**A table of maximum gap near the Fermi level and defect formation energy for point defects in crystals that contain selenium**

The table lists the maximum gap near the Fermi level and defect formation energy of 9 point defects in crystals that contain selenium, all calculated with PBEsol in VASP.

| crystal | crystal structure | defect | max. gap near the Fermi level (eV) | defect formation energy (eV) |
|---|---|---|---|---|
| Ga2SeS | – | S-on-Se antisite, sheet, cell of 36 atoms | 2.1 | -0.3 |
| MgCd3Te2Se2 | Pm | Se vacancy (next to 4 Cd), cell of 31 atoms | 1.1 | 2.7 |
| Cd4Te2SeS | Pmm2 | Te vacancy, cell of 31 atoms | 0.9 | 2.2 |
| GeSe | – | Ge vacancy, sheet, cell of 35 atoms | 0.8 | 0.5 |
| ZnCu2SiSe4 | I-4 | Zn-on-Si antisite, cell of 32 atoms | 0.7 | 0.3 |
| Mg3TeSe2 | P-3m1 | Se-on-Te antisite, cell of 54 atoms | 0.6 | -0.9 |
| MgCd5Se3S3 | Pm | Se interstitial, cell of 25 atoms | 0.6 | 1.7 |
| ZnCd4Te4Se | R3m | Te vacancy (site 4 of 4), cell of 29 atoms | 0.5 | 2.4 |
| Sn2Pb3Te4Se | R3m | Pb vacancy (site 2 of 3), cell of 29 atoms | 0.5 | 1.5 |

Knowing the defect formation energy of one of these crystals tells us little about its maximum gap near the Fermi level. If we separate the 3 crystals that contain sulfur from the rest, their mean maximum gap near the Fermi level is 1.2 eV, compared with 0.7 eV for the rest.

The defect energies are for neutral defects, with atoms exchanged with the pure elements.